### Calculated mean nearest-neighbour distance, density and minimum direct gap of crystals that contain calcium

The data set covers 6 crystals that contain calcium. Their mean nearest-neighbour distance, density and minimum direct gap are computed values, from PBEsol+U calculations run in VASP.

| crystal | structure | mean nearest-neighbour distance (Å) | density (g/cm³) | minimum direct gap (eV) |
|---|---|---|---|---|
| CaSO4 | F-43m | 1.5952 | 1.495 | 5.2 |
| CaBe3O4 | I-42m | 1.7351 | 3.149 | 5.0 |
| CaTiSb2S6 | R3 | 2.5069 | 3.793 | 0.7 |
| CaTiO3 | cubic perovskite | 2.0963 | 3.889 | 2.7 |
| SrCaMg4Sb4 | P2/m | 2.9325 | 4.105 | 0.8 |
| Ca2TiSnO6 | P4/mmm | 2.1131 | 4.589 | 3.1 |

The values of density span from 1.495 g/cm³ (CaSO4) up to 4.589 g/cm³ (Ca2TiSnO6). There is a broad tendency for a larger mean nearest-neighbour distance to go with a higher density. CaTiSb2S6 and CaTiO3 go against this tendency. The mean nearest-neighbour distance of CaTiSb2S6 is larger (2.5069 Å compared with 2.0963 Å), but its density, at 3.793 g/cm³, is lower than the 3.889 g/cm³ of CaTiO3. The 3 crystals that contain titanium have a mean density of 4.090 g/cm³. For the remaining entries the mean is 2.916 g/cm³.